**Crystals of space group I4/mmm: formation energy, Debye temperature and elastic constant C33**

Here we collect the formation energy, Debye temperature and elastic constant C33 of 12 crystals of space group I4/mmm. Every value was calculated with PET-OMat-S, using UPET 0.3.1.

```
crystal	formation energy (eV/atom)	elastic Debye temperature (K)	C33 (GPa)
CaMnBiAs	-0.44	217	62.9
ThNi2Si2	-0.85	387	228.8
Mn2Ni	0.01	391	228.6
Nb2Cr2C3	-0.09	597	557.5
TaAl2Ni	-0.10	251	152.1
ZrHf4N5	-1.81	480	512.7
LiHf2	0.14	206	29.1
ThAl8Cu4	-0.29	404	159.7
Mn3Fe2	0.08	438	219.3
Ti4CN2	-1.36	764	394.0
AlMo2	-0.16	415	222.2
Nb8Ru	-0.11	268	277.9
```

The elastic constant C33 and the Debye temperature mostly go up together in this table: a higher elastic constant C33 usually comes with a higher Debye temperature. Nb8Ru goes against this: its elastic constant C33 is higher than that of Mn3Fe2 (277.9 GPa against 219.3 GPa), yet its Debye temperature is lower (268 K against 438 K). ThNi2Si2 and ThAl8Cu4 also go against the trend: ThNi2Si2 has the higher elastic constant C33 (228.8 GPa against 159.7 GPa), yet its Debye temperature of 387 K is lower than the 404 K of ThAl8Cu4. No crystal here goes above the elastic constant C33 of Nb2Cr2C3, which is 557.5 GPa, or below that of LiHf2, which is 29.1 GPa.